We collect here the maximum gap near the Fermi level and maximum atomic spin moment of 6 point defects in crystals that contain nitrogen. PBEsol calculations in GPAW 26.7.0 provide every value. We take the geometries from an earlier relaxation with PBE.

\begin{tabular}{lrrrr}
\hline
crystal & crystal structure & defect & max. gap near the Fermi level (eV) & max. spin moment of an atom (μB) \\
\hline
GaAlN2 & Pmc2\_1 & Fe-doped, cell of 32 atoms & 1.1 & 3.66 \\
Li16Nb2N8O & R-3 & N interstitial, cell of 28 atoms & 1.1 & 0.16 \\
AlBN2 & P-4m2 & N vacancy, cell of 31 atoms & 1.9 & 0.05 \\
Al5GaN6 & R3 & Pb-doped, cell of 48 atoms & 2.0 & 0.14 \\
InAlN2 & I-42d & Al vacancy, cell of 31 atoms & 0.2 & 0.24 \\
LiH2N & Fddd & 25\% Si & 0.7 & 0.24 \\
\hline
\end{tabular}

The maximum atomic spin moment ranges from 0.05 μB for the N vacancy in AlBN2 to 3.66 μB for Fe-doped GaAlN2. The maximum gap near the Fermi level and the maximum atomic spin moment mostly move in opposite directions in this table. Compare Fe-doped GaAlN2 with the Al vacancy in InAlN2: the maximum gap near the Fermi level of Fe-doped GaAlN2, 1.1 eV, exceeds that of the Al vacancy in InAlN2, 0.2 eV, yet the maximum atomic spin moment of Fe-doped GaAlN2, 3.66 μB, is larger than the 0.24 μB of the Al vacancy in InAlN2.